Using the unnamed code and the PBEsol method, we computed the density of states near the Fermi level and maximum shift of a host atom for 17 point defects in crystals that contain zirconium, and the table gathers them in one place.

```
crystal	crystal structure	defect	DOS within 0.4 eV of the Fermi level (states/eV per atom)	max. shift of a host atom (Å)
ZrHfC2	R-3m	C vacancy, cell of 27 atoms	0.194	0.084
Zr4C3N	Pm-3m	N vacancy, cell of 31 atoms	0.240	0.090
ZrHf2Ta3N6	P3m1	Hf vacancy (site 2 of 2), cell of 47 atoms	0.252	0.072
ZrTiSi4	Amm2	Ti vacancy, cell of 29 atoms	0.255	0.154
ZrTa4C5	C2/m	Ta vacancy (site 1 of 2), cell of 29 atoms	0.257	0.120
ZrTi3Si8	Cm	Zr-on-Ti antisite (site 1 of 2), cell of 24 atoms	0.268	0.066
ZrHfTi2N4	C2/m	Hf vacancy, cell of 31 atoms	0.322	0.140
ZrTi5N6	C2/m	Ti vacancy (site 2 of 3), cell of 35 atoms	0.354	0.125
Zr3Ti4N7	C2/m	Ti vacancy (site 2 of 2), cell of 41 atoms	0.355	0.156
Zr4HfSe10	R-3m	Se vacancy (site 2 of 5), cell of 44 atoms	0.370	0.435
ZrTiSi2	Pmn2_1	N interstitial, cell of 33 atoms	0.380	0.152
ZrHf2Ti2N5	C2/m	N vacancy (next to 2 Hf, 2 Ti and 2 Zr), cell of 29 atoms	0.399	0.064
Zr2Ti2Si3Ge	Pm	Si-on-Ge antisite, cell of 32 atoms	0.406	0.049
Zr5Al2C3	R-3m	C vacancy (site 1 of 2), cell of 29 atoms	0.441	0.075
Zr2Sb	I4/mmm	Zr vacancy (8-fold site), cell of 29 atoms	0.749	0.246
ZrHfWMo3	R3m	Mo vacancy, cell of 23 atoms	0.779	0.128
ZrV2	cubic Laves	V-on-Zr antisite, cell of 24 atoms	1.762	0.090
```

There is no evident pattern connecting the maximum shift of a host atom with the density of states near the Fermi level among these crystals.